Below are calculated values of maximum atomic spin moment and gap between filled and empty levels for 6 point defects in crystals that contain silicon. The calculations used AM05 in Quantum ESPRESSO. PBEsol was used for the preceding structure relaxation.

| crystal | crystal structure | defect | max. spin moment of an atom (μB) | gap between filled and empty levels (eV) |
|---|---|---|---|---|
| TiSiO4 | F-43m | Bi-doped, cell of 24 atoms | 0.164 | 0.345 |
| Si3N4 | P31c | Se-doped, cell of 28 atoms | 0.081 | 0.299 |
| ZrHfSi2O8 | I-4 | Cl-doped, cell of 24 atoms | 0.273 | 0.067 |
| SiGe2SnO8 | Cmmm | Ge vacancy, cell of 23 atoms | 0.473 | 0.000 |
| SiGe5N8 | Pm | Ge vacancy (site 4 of 5), cell of 27 atoms | 0.588 | 0.000 |
| Al2SiO5 | P-1 | Si vacancy (site 1 of 2), cell of 31 atoms | 0.740 | 0.000 |

Where the gap between filled and empty levels is larger, the maximum atomic spin moment is mostly smaller. Bi-doped TiSiO4 has a larger gap between filled and empty levels than Se-doped Si3N4, at 0.345 eV against 0.299 eV. Yet its maximum atomic spin moment is larger, at 0.164 μB against 0.081 μB.